**Calculated distance to the site's neighbours and change in volume per atom of point defects in crystals that contain zirconium**

Here 9 point defects in crystals that contain zirconium are compared by their distance to the site's neighbours and change in volume per atom, each value calculated with MACE-MPA-0 as implemented in MACE 0.3.16.

| crystal | crystal structure | defect | mean distance to neighbours (Å) | change in volume (%) |
|---|---|---|---|---|
| ZrHfSi2 | Pmc2_1 | 25% W | 2.7026 | -2.38 |
| ZrOs | CsCl type | 12.5% Co | 2.8292 | -0.77 |
| ZrO2 | P2_1/c | Hf-doped, cell of 24 atoms | 2.1659 | -0.55 |
| Zr2HfTiSi4 | Pm | Nb-doped, cell of 32 atoms | 2.7305 | 0.14 |
| ZrMo2 | cubic Laves | 25% W | 2.6962 | 0.51 |
| Zr2S | CdI2 type | Se-doped, cell of 27 atoms | 2.6660 | 0.96 |
| ZrHfC2 | P4/mmm | P-doped, cell of 32 atoms | 2.4826 | 2.13 |
| Ba2ZrTiO6 | Fm-3m | 16.7% N | 2.1624 | 4.38 |
| ZrNbCN | R3m | 25% S | 2.4554 | 5.73 |

Of all entries, ZrNbCN with 25% S shows the largest change in volume per atom (5.73 %), while ZrHfSi2 with 25% W shows the smallest (-2.38 %). As a rule, though not without exceptions, a larger change in volume per atom goes with a smaller distance to the site's neighbours in this table. Se-doped Zr2S runs against this trend. Its change in volume per atom is larger than that of Hf-doped ZrO2 (0.96 % against -0.55 %), yet its distance to the site's neighbours is larger (2.6660 Å against 2.1659 Å).